Table of defect formation energy and maximum atomic spin moment for point defects in crystals that contain silicon

This update covers 8 point defects in crystals that contain silicon, with the defect formation energy and maximum atomic spin moment of each calculated with r2SCAN in the unnamed code.

```
crystal	crystal structure	defect	defect formation energy (eV)	max. spin moment of an atom (μB)
Si5GeN8	Pm	N vacancy (site 2 of 8), cell of 27 atoms	4.74	0.08
Ge2SiN4	Cc	N vacancy (site 2 of 4), cell of 27 atoms	3.57	0.10
SiC	P6_3mc	C interstitial, cell of 73 atoms	7.33	0.24
MgCdSiSnO6	R3	Cd-on-Sn antisite, cell of 70 atoms	4.81	0.25
MnPd5Si	P4/mmm	Pd vacancy (11-fold site), cell of 27 atoms	1.68	4.30
K6Si2O7	P2_1/c	H interstitial, cell of 31 atoms	2.22	0.07
Si3N4	P6_3/m	N vacancy (site 1 of 2), cell of 41 atoms	4.03	0.05
K2SiF6	Fm-3m	F vacancy, cell of 35 atoms	6.62	0.09
```

Of the crystals in the table, the Pd vacancy in MnPd5Si has the largest maximum atomic spin moment, at 4.30 μB, and the N vacancy in Si3N4 the smallest, at 0.05 μB. Put side by side, the defect formation energy and maximum atomic spin moment values show no clear pattern. The defect energies are for neutral defects, with atoms exchanged with the pure elements.